The table below lists the work function and mean nearest-neighbour distance of 11 films with (0001) faces, calculated with PBEsol in GPAW.

| crystal | crystal structure | film | work function (eV) | mean nearest-neighbour distance (Å) |
|---|---|---|---|---|
| Ge(0001) | P6_3/mmc | 7.4 Å | 3.9 | 2.7705 |
| Te(0001) | P3_221 | 4.0 Å | 4.2 | 2.5886 |
| In2Ag2Sn(0001) | – | 12 Å, Sn at the surface | 4.2 | 2.8326 |
| Ti3In2(0001) | – | 12 Å, In at the surface | 4.2 | 2.8400 |
| MoSn2(0001) | P6_222 | 9.9 Å | 4.3 | 2.7574 |
| TaSiGe(0001) | – | 9 Å, Si at the surface | 4.4 | 2.5799 |
| Ag(0001) | P6_3/mmc | 16.5 Å | 4.6 | 2.8521 |
| Cu(0001) | hcp | 8.2 Å | 4.9 | 2.5192 |
| AgAu(0001) | – | 10 Å, Au at the surface | 5.2 | 2.8533 |
| Pd(0001) | P6_3/mmc | 4.5 Å | 5.4 | 2.7357 |
| Rh(0001) | – | 9 Å, Rh at the surface | 5.4 | 2.6523 |

Compare the mean nearest-neighbour distance and work function columns: no clear pattern links them. Ti3In2(0001) and AgAu(0001) have nearly the same mean nearest-neighbour distance (2.8400 Å and 2.8533 Å), but their work function differs clearly: 4.2 eV against 5.2 eV.